Distance to the site's neighbours and change in volume per atom for point defects in crystals that contain tantalum

We calculated distance to the site's neighbours and change in volume per atom for 7 point defects in crystals that contain tantalum. The method was r2SCAN+rVV10. The program was the unnamed code. The results are listed below.

```
crystal	crystal structure	defect	mean distance to neighbours (Å)	change in volume (%)
Ti3TaSi3Ge	Pmm2	Ga-doped, cell of 32 atoms	2.7734	-0.2
TaW3Se4S4	P3m1	Sb-doped, cell of 36 atoms	2.7071	2.2
Ta2Si	I4/mcm	As-doped, cell of 24 atoms	2.6377	0.5
TaW3Te4Se4	P3m1	Br-doped, cell of 36 atoms	2.6208	-0.8
Ti7TaC4	R3m	Nb-doped, cell of 48 atoms	2.1537	0.1
Ta2GaC	P6_3/mmc	V-doped, cell of 32 atoms	2.0744	-0.9
Ta2O5	Pmmn	25% Pt	1.9601	-1.1
```

The change in volume per atom ranges from −1.1 % for Ta2O5 with 25% Pt to 2.2 % for Sb-doped TaW3Se4S4. The distances to the site's neighbours mostly follow the changes in volume per atom. A crystal with a larger change in volume per atom usually has a larger distance to the site's neighbours. As-doped Ta2Si and Ga-doped Ti3TaSi3Ge run against this tendency. The change in volume per atom of As-doped Ta2Si is larger, at 0.5 % against −0.2 %. Yet its distance to the site's neighbours is smaller, at 2.6377 Å against 2.7734 Å.